**Point defects in crystals that contain tin: maximum gap near the Fermi level and change in volume per atom**

This entry recorded the maximum gap near the Fermi level and change in volume per atom of 19 point defects in crystals that contain tin. All values were calculated at the r2SCAN+D3(BJ)-ATM level with the unnamed code.

| crystal | crystal structure | defect | max. gap near the Fermi level (eV) | change in volume (%) |
|---|---|---|---|---|
| ZnSnO3 | R-3 | Se-doped, cell of 40 atoms | 1.618 | 2.12 |
| SnO2 | rutile | 12.5% Pd | 1.445 | -1.42 |
| Ga4SnSb2Te | I-42m | Se-doped, cell of 32 atoms | 0.370 | -1.28 |
| HfSnS4 | P-3m1 | 25% Al | 1.174 | -3.16 |
| SnSeS | P-3m1 | Cl-doped, −0.8% biaxial strain in the (0001) plane, cell of 24 atoms | 0.807 | 0.28 |
| Cu2ZnSnS4 | I-4 | Ca-doped, cell of 32 atoms | 0.611 | 1.31 |
| SnSe2 | CdI2 type | Sc-doped, cell of 27 atoms | 0.622 | -2.35 |
| Cu2ZnSnSe4 | I-4 | Mg-doped, cell of 40 atoms | 0.256 | -0.67 |
| TiSn3O8 | C222 | 16.7% Sb | 2.787 | 1.02 |
| Si7SnC8 | F-43m | 3.12% As | 1.439 | 2.13 |
| ThPtSn | half-Heusler | Zr-doped, cell of 24 atoms | 0.874 | -2.13 |
| Ca3SnO | Pm-3m | 25% Bi | 0.272 | 0.17 |
| Ge2SnO6 | C2 | Ta-doped, cell of 36 atoms | 3.371 | 2.40 |
| CdSnO3 | Pnma | Ge-doped, cell of 40 atoms | 1.633 | -1.87 |
| SnS2 | CdI2 type | Hf-doped, cell of 27 atoms | 1.494 | 0.21 |
| Ca2SnO4 | Pbam | Cd-doped, cell of 28 atoms | 2.513 | 0.97 |
| CdCu2SnSe4 | I-42m | Bi-doped, cell of 32 atoms | 0.271 | 1.29 |
| CdAg2SnSe2S2 | Fmm2 | 12.5% Zn | 0.452 | -0.40 |
| Ba2ZrSnO6 | Fm-3m | Al-doped, cell of 40 atoms | 4.726 | -1.73 |

The maximum gap near the Fermi level of a crystal here gave no useful indication of its change in volume per atom. The largest change in volume per atom was calculated for Ta-doped Ge2SnO6, at 2.40 %, and the smallest change in volume per atom for HfSnS4 with 25% Al, at -3.16 %.